## Computed longitudinal speed of sound, Debye temperature and formation energy in crystals of four elements

I ran MACE-MPA-0+D3(BJ) calculations in MACE 0.3.16 for 16 crystals of four elements. The table gives the resulting longitudinal speed of sound, Debye temperature and formation energy for each of them. These results do not show that every crystal here can be made, and a few exist only on paper.

| crystal | structure | longitudinal speed of sound (km/s) | elastic Debye temperature (K) | formation energy (eV/atom) |
|---|---|---|---|---|
| Cd3Hg3Se5S | P3m1 | 3.01 | 139.28 | -0.393 |
| Zn2Cd2TeSe3 | Fmm2 | 3.66 | 194.72 | -0.545 |
| La4Pt4BiSb3 | P-43m | 3.66 | 193.15 | -1.116 |
| GaIn4Sb2As3 | Cm | 3.74 | 204.06 | -0.133 |
| Hf3Ge3N4O6 | Amm2 | 5.63 | 423.73 | -1.842 |
| Ba2GdSbO6 | Fm-3m | 5.70 | 433.22 | -2.913 |
| Ti4Co4Sb3As | P-43m | 6.35 | 440.07 | -0.719 |
| Mg4ZnCdO6 | Cm | 6.47 | 437.63 | -2.336 |
| La2ScAlO6 | R-3 | 6.83 | 521.60 | -3.667 |
| Al4As2PN | I-4 | 6.84 | 429.91 | -0.624 |
| AlGa4InN6 | Cm | 7.04 | 583.94 | -0.680 |
| Y2Al3GaN6 | Cm | 7.09 | 501.28 | -1.295 |
| Na2TaNbO6 | P4/mmm | 7.66 | 610.96 | -2.713 |
| Sc2Al2InN5 | I4/mmm | 8.79 | 779.56 | -1.278 |
| Sc4AlInN6 | C2/m | 8.95 | 791.55 | -1.571 |
| ScAl2InN4 | Pmmm | 8.96 | 777.57 | -0.988 |

No crystal in the table has a Debye temperature above that of Sc4AlInN6 (791.55 K) or below that of Cd3Hg3Se5S (139.28 K). Crystals with a higher Debye temperature mostly have a higher longitudinal speed of sound as well. There are exceptions, such as Ti4Co4Sb3As and Al4As2PN: Ti4Co4Sb3As has the higher Debye temperature (440.07 K against 429.91 K), yet its longitudinal speed of sound is lower (6.35 km/s against 6.84 km/s). A mean Debye temperature of 717.57 K holds for the 4 crystals that contain scandium, and one of 382.66 K for all others.